Computed ionisation energy and minimum direct gap of films that contain indium

We calculated ionisation energy and minimum direct gap for 11 films that contain indium. The method was SCAN. The program was GPAW. The results are listed below. Before these calculations, all structures had been relaxed with PBE.

| crystal | crystal structure | film | ionisation energy (eV) | minimum direct gap (eV) |
|---|---|---|---|---|
| GaIn2SbAs2(010) | Imm2 | 6.5 Å | 4.7 | 0.720 |
| InAs(110) | – | 13 Å, As at the surface | 5.1 | 0.661 |
| In3SbAs2(110) | – | 13 Å, Sb at the surface | 4.7 | 0.369 |
| AlInS3(10-10) | R-3 | 7.3 Å | 6.7 | 1.823 |
| Ga4In2SbAsP4(100) | – | 8 Å, Sb at the surface | 5.2 | 1.475 |
| InP(110) | zinc blende | 10.5 Å | 5.4 | 1.315 |
| Ga2InAsP2(100) | – | 8 Å, As at the surface | 5.4 | 1.626 |
| CuInS2(11-20) | P3m1 | 5.9 Å | 5.2 | 0.627 |
| GaIn2N3(100) | I-4m2 | 5.2 Å | 5.4 | 0.751 |
| GaInN2(100) | Pmn2_1 | 10.2 Å | 5.7 | 1.036 |
| LiInTe2(110) | I-42d | 11.5 Å | 5.9 | 1.923 |

The minimum direct gap ranges from 0.369 eV for In3SbAs2(110) to 1.923 eV for LiInTe2(110). The minimum direct gaps mostly follow the ionisation energies. A crystal with a higher ionisation energy usually has a larger minimum direct gap. Compare GaIn2N3(100) with Ga4In2SbAsP4(100). The ionisation energy of GaIn2N3(100), 5.4 eV, is higher than the 5.2 eV of Ga4In2SbAsP4(100). The minimum direct gap of GaIn2N3(100), 0.751 eV, is smaller than the 1.475 eV of Ga4In2SbAsP4(100). This goes against the tendency. The tendency also fails for CuInS2(11-20) and GaIn2SbAs2(010). CuInS2(11-20) has the higher ionisation energy of the two, with 5.2 eV compared to 4.7 eV. Its minimum direct gap of 0.627 eV is nevertheless smaller than the 0.720 eV of GaIn2SbAs2(010). The 3 crystals that contain phosphorus have a mean minimum direct gap of 1.472 eV. The others have a mean of 0.989 eV.